For 12 crystals of space group I-4m2, I give the net spin moments per atom below. These are calculated values, obtained with PBEsol as implemented in Quantum ESPRESSO 7.5. I used structures that had already been relaxed with PBE. I took the mean atomic mass from the formula, not from the calculations.

| crystal | net moment per atom (μB) | mean atomic mass (u) |
|---|---|---|
| TiVO4 | 0.2 | 27.1 |
| TiNbO4 | 0.1 | 34.1 |
| NbCrO4 | 0.5 | 34.8 |
| NbMnO4 | 0.7 | 35.3 |
| NbFeO4 | 0.8 | 35.5 |
| VMnN | 0.5 | 40.0 |
| CdCu2O3 | 0.3 | 47.9 |
| TiTaO4 | 0.1 | 48.8 |
| MnMoN | 0.7 | 55.0 |
| HfCoNiSi2 | 0.1 | 70.5 |
| CaFeCoSb2 | 0.4 | 79.7 |
| CaFeCoBi2 | 0.9 | 114.6 |

The crystals that contain titanium, 3 in number, average 0.1 μB in net spin moment per atom, while the rest average 0.5 μB. I find no clear link between the mean atomic mass and the net spin moment per atom for these crystals. I cannot tell from these calculations whether all the crystals listed can be made. Some of them exist only on paper.